Below you'll find net spin moment per atom and density of states near the Fermi level for 12 crystals that contain gadolinium. These are calculated values. I used FLEUR MaX-R8.1 with PBE.

| crystal | net moment per atom (μB) | DOS within 0.2 eV of the Fermi level (states/eV per atom) |
|---|---|---|
| GdYAl4 (F-43m) | 1.3 | 0.565 |
| LiGd2ZnIn2 (P-6m2) | 2.5 | 0.742 |
| GdZn (CsCl type) | 3.7 | 1.000 |
| Gd3TiC (Pm-3m) | 5.1 | 1.129 |
| Gd3AlC (Pm-3m) | 4.2 | 0.481 |
| GdNi (Cmcm) | 3.6 | 0.802 |
| GdCdHgPt (F-43m) | 1.8 | 0.602 |
| GdFePt (Imma) | 3.1 | 0.842 |
| Gd2AgGe2 (P4/mbm) | 2.9 | 0.508 |
| GdNi2Ge2 (I4/mmm) | 1.4 | 0.741 |
| Gd3ZnC (Pm-3m) | 4.5 | 0.732 |
| GdCo5 (P6/mmm) | 2.3 | 1.640 |

For net spin moment per atom, Gd3TiC is at the top with 5.1 μB. GdYAl4 is at the bottom with 1.3 μB. In this set, net spin moment per atom and density of states near the Fermi level look unrelated. Of these crystals, 3 contain carbon. Their mean net spin moment per atom is 4.6 μB, against 2.5 μB for the rest.